Minimum direct gap and maximum zone-centre phonon frequency without LO shift of crystals of space group C2/m

I calculated the minimum direct gap and maximum zone-centre phonon frequency without LO shift of 6 crystals of space group C2/m with vdW-DF-cx. The program used was SIESTA. The results are collected in the table. The calculations did not produce the mean atomic mass. It was worked out from the formula.

```
crystal  minimum direct gap (eV)  max. phonon at Γ, no LO shift (cm⁻¹)  mean atomic mass (u)
InS                         1.13                                 287.7                 73.44
As2Se3                      0.66                                 240.8                 77.35
ZrHfSe4                     0.25                                 237.4                 97.60
LiAsBr4                     2.04                                 313.2                 66.91
InSe                        1.03                                 209.8                 96.90
AgAsBr4                     1.06                                 222.2                 83.73
```

Of all crystals in the table, LiAsBr4 has the largest minimum direct gap, at 2.04 eV. ZrHfSe4 has the smallest minimum direct gap, at 0.25 eV. The minimum direct gap and the mean atomic mass seem to move in opposite directions. There may be exceptions to this. One exception can be seen when InSe is compared with As2Se3. InSe has the larger minimum direct gap, 1.03 eV against 0.66 eV. But its mean atomic mass is higher, 96.90 u against 77.35 u.